Below, the lattice parameter a and shear modulus of 13 crystals of space group P6_3mc are shown. These values were obtained from PBE+D3(BJ) calculations in the unnamed plane-wave code.

```
crystal,a (Å),shear modulus (GPa)
ReSeS,3.1351,34
ReTeS,3.2359,34
MoTeS,3.3185,45
WTeS,3.3194,49
MoPI,3.3354,58
TiTeS,3.4883,14
GaS,3.5913,22
HfTeS,3.6704,15
GaInS2,3.7245,18
GaSe,3.7712,19
GaInSe2,3.8916,16
GaTe,4.0815,17
GaInTe2,4.1871,15
```

In most cases, a larger lattice parameter a goes with a lower shear modulus. Exceptions may occur. Against this tendency, the shear modulus of GaSe (19 GPa) is higher than that of TiTeS (14 GPa), although GaSe has a larger lattice parameter a (3.7712 Å against 3.4883 Å). MoPI and ReSeS form a further exception. Lattice parameter a: 3.3354 Å for MoPI, 3.1351 Å for ReSeS. So the larger lattice parameter a belongs to MoPI. Shear modulus: 58 GPa for MoPI, 34 GPa for ReSeS. Against the tendency, the shear modulus of MoPI is higher. Consider GaInS2 18 GPa, GaInSe2 16 GPa, GaInTe2 15 GPa. One element is replaced by the next one down its group. The shear modulus falls every time. Of these crystals, 6 contain gallium. Their mean shear modulus is 18 GPa. For the others, it is 36 GPa.